## Crystals of space group Ibam: lattice parameter b, lattice parameter a and effective electron mass

Below you'll find lattice parameter b, lattice parameter a and effective electron mass for 6 crystals of space group Ibam. These are calculated values. I used VASP with PBE+D3.

```
crystal,b (Å),a (Å),electron mass (mₑ)
Sr2ZnP2,12.397,6.46,0.571
Sr2HgP2,12.251,7.04,0.726
Sr2CdP2,12.212,7.07,0.934
SiSe2,10.054,5.82,0.711
SnSe2,9.699,6.15,0.509
GeSe2,9.514,6.07,0.494
```

The largest lattice parameter a in the table belongs to Sr2CdP2 (7.07 Å). The smallest belongs to SiSe2 (5.82 Å). If you sort by lattice parameter a, the effective electron mass mostly rises along with it. A larger lattice parameter a tends to mean a larger effective electron mass. SnSe2 and SiSe2 go against this. SnSe2 has the larger lattice parameter a of the two (6.15 Å against 5.82 Å), but its effective electron mass is smaller: 0.509 mₑ against 0.711 mₑ.